### Selected crystals that contain oxygen and their calculated Young's modulus, longitudinal speed of sound and density

Listed below are 15 crystals that contain oxygen together with their Young's modulus, longitudinal speed of sound and density. These quantities were computed with MACE-MPA-0, and the calculations were run in MACE.

\begin{tabular}{lrrr}
\hline
crystal & Young's modulus (GPa) & longitudinal speed of sound (km/s) & density (g/cm³) \\
\hline
CdTeO4 (Pmn2\_1) & 43 & 3.4 & 5.5 \\
WPbO5 (Pm) & 120 & 4.4 & 7.7 \\
Li2VBiO6 (R3) & 84 & 4.6 & 5.4 \\
NiSiBi2O6 (R3) & 160 & 4.9 & 8.6 \\
Cd2SnO4 (Pbam) & 119 & 5.1 & 7.3 \\
Ba2NbBiO6 (Fm-3m) & 118 & 5.3 & 6.7 \\
Zn3CuO4 (Cm) & 85 & 5.5 & 5.5 \\
LaYH2O4 (P-1) & 115 & 5.6 & 4.9 \\
Lu3Y3Ta2O14 (C2) & 207 & 5.7 & 7.8 \\
InTlB2O6 (R-3) & 143 & 5.7 & 6.3 \\
LuGa3O6 (R3) & 182 & 6.0 & 7.4 \\
ZrSiN2O (Cm) & 128 & 6.5 & 3.7 \\
Y2ScInO6 (R3) & 164 & 6.6 & 5.3 \\
ScSbO4 (I4\_1/amd) & 137 & 6.8 & 4.8 \\
NbGaO4 (P2\_1/c) & 222 & 7.3 & 6.1 \\
\hline
\end{tabular}

The longitudinal speed of sound ranges from 3.4 km/s for CdTeO4 to 7.3 km/s for NbGaO4. A higher Young's modulus is, for the most part, accompanied by a higher longitudinal speed of sound. One deviation concerns Lu3Y3Ta2O14 and ScSbO4. The Young's modulus is higher for Lu3Y3Ta2O14, at 207 GPa against 137 GPa, but the longitudinal speed of sound of Lu3Y3Ta2O14, 5.7 km/s, is lower than that of ScSbO4, 6.8 km/s. In the comparison of WPbO5 with Zn3CuO4, the expected relation is again not observed: WPbO5 shows the higher Young's modulus (120 GPa versus 85 GPa), and yet its longitudinal speed of sound of 4.4 km/s is lower than the value of 5.5 km/s for Zn3CuO4.